For 7 films with (110) faces, the table gives the electron affinity, band gap and ionisation energy as calculated with optB86b-vdW in VASP. The geometries used here were relaxed with PBEsol beforehand.

```
crystal       crystal structure    film  electron affinity (eV)  band gap (eV)  ionisation energy (eV)
GaN(110)            zinc blende   6.4 Å                     4.4           1.61                   5.998
GeSe2(110)                I-42d  10.2 Å                     4.8           1.39                   6.156
BaTiS4(110)                C2/c  12.7 Å                     3.6           1.32                   4.937
InP(110)            zinc blende  12.5 Å                     4.2           1.06                   5.304
InCuTe2(110)              I-42d   8.7 Å                     4.1           0.77                   4.854
AlSb(110)           zinc blende   8.7 Å                     4.3           0.71                   5.001
LiAsSe2(110)               C2/m   5.4 Å                     4.8           0.43                   5.247
```

In most cases, a crystal with a larger electron affinity also has a higher ionisation energy. Compare LiAsSe2(110) and GaN(110): the electron affinity of LiAsSe2(110) is larger (4.8 eV against 4.4 eV), but its ionisation energy is lower (5.247 eV against 5.998 eV).